### Films with (010) faces that contain oxygen: band gap, mean nearest-neighbour distance, surface energy and electron affinity

Each of the 10 films with (010) faces that contain oxygen in the table was calculated with r2SCAN+D3(BJ) in the unnamed plane-wave code, and the columns give the band gap, mean nearest-neighbour distance, surface energy and electron affinity that came out.

| crystal | crystal structure | film | band gap (eV) | mean nearest-neighbour distance (Å) | surface energy (J/m²) | electron affinity (eV) |
|---|---|---|---|---|---|---|
| YTaO4(010) | P2/c | 5.5 Å | 5.3 | 1.94 | 0.94 | 2.7 |
| ScTaO4(010) | P2/c | 11.3 Å | 4.5 | 1.93 | 1.25 | 2.8 |
| LaSbO4(010) | Pbcn | 12.9 Å | 3.5 | 2.02 | 1.19 | 2.0 |
| SiGeO4(010) | Cmmm | 6.1 Å | 3.4 | 1.77 | 1.24 | 5.0 |
| NbAlO4(010) | Pbcn | 16.9 Å | 3.1 | 1.84 | 1.49 | 4.0 |
| Ba3MoO6(010) | C2/m | 6.0 Å | 2.9 | 2.11 | 0.72 | 1.4 |
| Ga2SiGeO7(010) | Cm | 8.1 Å | 2.9 | 1.73 | 1.65 | 4.8 |
| Zn2SiO4(010) | Pbam | 4.7 Å | 2.2 | 1.81 | 1.47 | 3.1 |
| Nb2O5(010) | Pmmn | 19.3 Å | 1.6 | 1.86 | 0.93 | 4.5 |
| MgZnO2(010) | C2/m | 7.5 Å | 1.4 | 2.03 | 2.38 | 3.5 |

SiGeO4(010) has the largest electron affinity in the table, at 5.0 eV, and Ba3MoO6(010) has the smallest electron affinity, at 1.4 eV. A smaller electron affinity is usually found in the crystals with a larger mean nearest-neighbour distance, although not in every case. Compare Nb2O5(010) with Zn2SiO4(010). Although Nb2O5(010) has a larger mean nearest-neighbour distance (1.86 Å versus 1.81 Å), its electron affinity is larger (4.5 eV versus 3.1 eV). The mean nearest-neighbour distance of LaSbO4(010) (2.02 Å) is very close to that of MgZnO2(010) (2.03 Å), while the electron affinity is clearly different: 2.0 eV for LaSbO4(010) and 3.5 eV for MgZnO2(010). For the 3 crystals that contain silicon, the electron affinity averages 4.3 eV, compared with 3.0 eV for all the others.